Films that contain sulfur: band gap and electron affinity

Below are band gap and electron affinity for 20 films that contain sulfur. All values come from LDA calculations run in CP2K 2026.2. Before these calculations, the structures were relaxed with r2SCAN.

| crystal | crystal structure | film | band gap (eV) | electron affinity (eV) |
|---|---|---|---|---|
| In3BiS6(010) | P2_1/m | 5.8 Å | 0.527 | 5.09 |
| Cd2HgTe2S(010) | Imm2 | 8.9 Å | 0.700 | 4.71 |
| MgS2(11-20) | R-3m | 5.9 Å | 0.774 | 4.02 |
| Cd3SeS2(11-20) | P-3m1 | 3.9 Å | 0.945 | 4.54 |
| MnZnS2(11-20) | P3m1 | 3.8 Å | 1.021 | 4.31 |
| CdAg2SiS4(100) | I-42m | 11.0 Å | 1.026 | 5.20 |
| AlCuS2(110) | I-42d | 5.6 Å | 1.137 | 4.66 |
| CdPbSeS(11-20) | R3m | 6.1 Å | 1.378 | 3.83 |
| CuInS2(110) | I-42d | 3.9 Å | 1.450 | 4.21 |
| Pb5Se2S3(11-20) | R-3m | 4.2 Å | 1.470 | 3.52 |
| Cd2SeS(11-20) | P3m1 | 8.4 Å | 1.596 | 4.49 |
| CdBiS2Br(010) | C2/m | 8.0 Å | 1.671 | 4.59 |
| Ga4CdAs4S(11-20) | R3m | 4.0 Å | 1.737 | 3.71 |
| Zn2CdS3(110) | Cmc2_1 | 17.5 Å | 1.761 | 4.29 |
| Na3SbS4(001) | I-43m | 10.7 Å | 1.876 | 4.35 |
| Zn2CdSeS2(100) | I-4m2 | 4.0 Å | 2.202 | 3.72 |
| ScTlS2(11-20) | P6_3/mmc | 3.7 Å | 2.422 | 3.54 |
| La2SO2(11-20) | P-3m1 | 4.0 Å | 2.630 | 2.13 |
| ZnS(11-20) | R3m | 3.8 Å | 3.026 | 3.21 |
| KCSN(010) | Pbcm | 13.1 Å | 4.059 | 1.98 |

Most crystals with a larger band gap have a smaller electron affinity, with some exceptions. Compare CdBiS2Br(010) and MgS2(11-20). With 1.671 eV, the band gap of CdBiS2Br(010) is larger than the 0.774 eV of MgS2(11-20), yet its electron affinity, 4.59 eV, is larger than 4.02 eV. CdAg2SiS4(100) and KCSN(010) mark the two ends of the range in electron affinity, with 5.20 eV and 1.98 eV.